### The effective electron mass, Debye temperature and bulk modulus of crystals of three elements

This table contains 7 crystals of three elements together with their effective electron mass, Debye temperature and bulk modulus. None of the values were taken from elsewhere, since I calculated all of them with GFN1-xTB in tblite.

| crystal | electron mass (mₑ) | elastic Debye temperature (K) | bulk modulus (GPa) |
|---|---|---|---|
| B3PN2 (I-4m2) | 1.35 | 1395.4 | 277.0 |
| B3As2N (Cmc2_1) | 0.34 | 870.0 | 205.6 |
| SiGe3C4 (P-43m) | 0.52 | 688.6 | 173.2 |
| B2PN (P3m1) | 0.74 | 1187.4 | 217.8 |
| B4As3P (P-43m) | 0.36 | 725.2 | 156.4 |
| Cu3BrCl2 (Immm) | 0.27 | 271.6 | 78.4 |
| B6PN5 (P31m) | 1.63 | 1575.5 | 320.5 |

At the top of the range for Debye temperature is B6PN5 with 1575.5 K, and at the bottom is Cu3BrCl2 with 271.6 K. As far as I can see, the Debye temperature tends to be higher where the bulk modulus is higher, with some exceptions.

For SiGe3C4 and B4As3P, the relation is reversed. The bulk modulus of SiGe3C4 is higher (173.2 GPa against 156.4 GPa), but its Debye temperature is lower (688.6 K against 725.2 K). The mean Debye temperature is 1257.1 K among the 4 crystals that contain nitrogen and 561.8 K among those that do not.